Values for distance to the site's neighbours and substitution energy of 15 germanium-doped crystals come from PET-OMat-S calculations run in UPET.

```
crystal,crystal structure,defect,mean distance to neighbours (Å),substitution energy (eV)
Ga3InSe4,–,"Ge-doped, sheet, cell of 32 atoms",2.4730,0.7
Ga3Te4,Fd-3m,"Ge-doped, cell of 28 atoms",2.9453,0.3
InBiS3,–,"Ge-doped, sheet, cell of 35 atoms",2.6870,1.2
HfSi2,Cmcm,"Ge-doped, cell of 30 atoms",2.7307,0.1
AlGaO3,R32,"Ge-doped, cell of 40 atoms",1.9519,1.9
Al3Ga2Sb5,R3m,"Ge-doped, cell of 30 atoms",2.5004,0.5
LiP5,Pna2_1,"Ge-doped, cell of 24 atoms",2.4161,0.9
Al3Cu2,P-3m1,"Ge-doped, +1.6% biaxial strain in the (0001) plane, cell of 45 atoms",2.7964,0.7
Ta2GaC,P6_3/mmc,"Ge-doped, cell of 32 atoms",2.9748,0.1
Ga5InAs3P3,Pm,"Ge-doped, cell of 24 atoms",2.4753,1.2
GaAlP2,Pmc2_1,"Ge-doped, cell of 32 atoms",2.4223,1.8
ZnS,R3m,"Ge-doped, cell of 40 atoms",2.4616,3.9
Y2Si2O7,C2/m,"Ge-doped, cell of 33 atoms",1.7583,3.6
Be4NiSi,F-43m,"Ge-doped, cell of 24 atoms",2.2247,2.6
Ga3AlN4,P3m1,"Ge-doped, cell of 32 atoms",1.9259,3.2
```

Crystals with a higher substitution energy mostly have a smaller distance to the site's neighbours. Compare Ge-doped ZnS and Ge-doped AlGaO3: the substitution energy of Ge-doped ZnS is higher (3.9 eV against 1.9 eV), while its distance to the site's neighbours is larger (2.4616 Å against 1.9519 Å). The defects are neutral, and their energies are for atoms exchanged with the pure elements.